### Crystals of space group P-43m: effective hole mass, mean nearest-neighbour distance and band gap

Tabulated are calculated effective hole mass, mean nearest-neighbour distance and band gap (PBEsol, VASP) for 10 crystals of space group P-43m. Measured band gaps are usually larger than those calculated with PBEsol.

```json
[
  {"crystal": "CsRb7O4", "hole mass (mₑ)": 2.9, "mean nearest-neighbour distance (Å)": 2.91, "band gap (eV)": 1.462},
  {"crystal": "Li4Mg4Bi3As", "hole mass (mₑ)": 0.1, "mean nearest-neighbour distance (Å)": 2.79, "band gap (eV)": 0.506},
  {"crystal": "Y3ScPt4Sb4", "hole mass (mₑ)": 0.1, "mean nearest-neighbour distance (Å)": 2.78, "band gap (eV)": 0.501},
  {"crystal": "NaLiZn3Te4", "hole mass (mₑ)": 0.2, "mean nearest-neighbour distance (Å)": 2.68, "band gap (eV)": 1.264},
  {"crystal": "Ti4Pt4Sn3Pb", "hole mass (mₑ)": 0.7, "mean nearest-neighbour distance (Å)": 2.66, "band gap (eV)": 0.775},
  {"crystal": "NaSrIn3P4", "hole mass (mₑ)": 0.2, "mean nearest-neighbour distance (Å)": 2.65, "band gap (eV)": 0.339},
  {"crystal": "Zr4Co4Bi3Sb", "hole mass (mₑ)": 1.2, "mean nearest-neighbour distance (Å)": 2.63, "band gap (eV)": 0.995},
  {"crystal": "Li4MgZn3As4", "hole mass (mₑ)": 0.2, "mean nearest-neighbour distance (Å)": 2.56, "band gap (eV)": 0.839},
  {"crystal": "Mg3CdO4", "hole mass (mₑ)": 1.5, "mean nearest-neighbour distance (Å)": 2.01, "band gap (eV)": 2.023},
  {"crystal": "TiSi3C4", "hole mass (mₑ)": 1.0, "mean nearest-neighbour distance (Å)": 1.91, "band gap (eV)": 1.818}
]
```

Extremes of band gap: Mg3CdO4 at 2.023 eV and NaSrIn3P4 at 0.339 eV. A larger band gap tends to go with a larger effective hole mass. An exception is Li4Mg4Bi3As: its band gap is larger than that of NaSrIn3P4 (0.506 eV against 0.339 eV), yet its effective hole mass is smaller (0.1 mₑ against 0.2 mₑ).